### Crystals that contain oxygen: calculated band gaps

This table gives the band gaps of 9 crystals that contain oxygen, as obtained from PW91 calculations carried out in GPAW. The crystal structures used here had been relaxed beforehand with PBEsol. The mean atomic mass is given for reference. It depends only on the formula and was not computed.

```
crystal     structure  band gap (eV)  mean atomic mass (u)
InCuO            Cmme           0.00                 64.79
Hf2TiWO8           Pm           0.00                 59.72
ReWO6          P4/mbm           0.00                 58.26
ZrHfGeSnO8         Pm           2.10                 49.09
KCu3O2           R-3m           1.34                 43.62
Li2TaNbO6         R-3           2.88                 38.37
SiGeSnO6           P2           2.96                 35.05
CaMgO2           R-3m           4.51                 24.10
VAlO4         P-42_1m           0.92                 23.65
```

The mean atomic mass hardly distinguishes CaMgO2 (24.10 u) from VAlO4 (23.65 u), but the band gap does: 4.51 eV against 0.92 eV. Looking down the table, one sees that the band gap mostly runs opposite to the mean atomic mass: crystals with a higher mean atomic mass usually have a smaller band gap. The trend does not hold for Li2TaNbO6 and VAlO4. Although Li2TaNbO6 has the higher mean atomic mass of the two (38.37 u against 23.65 u), its band gap is larger than that of VAlO4 (2.88 eV against 0.92 eV).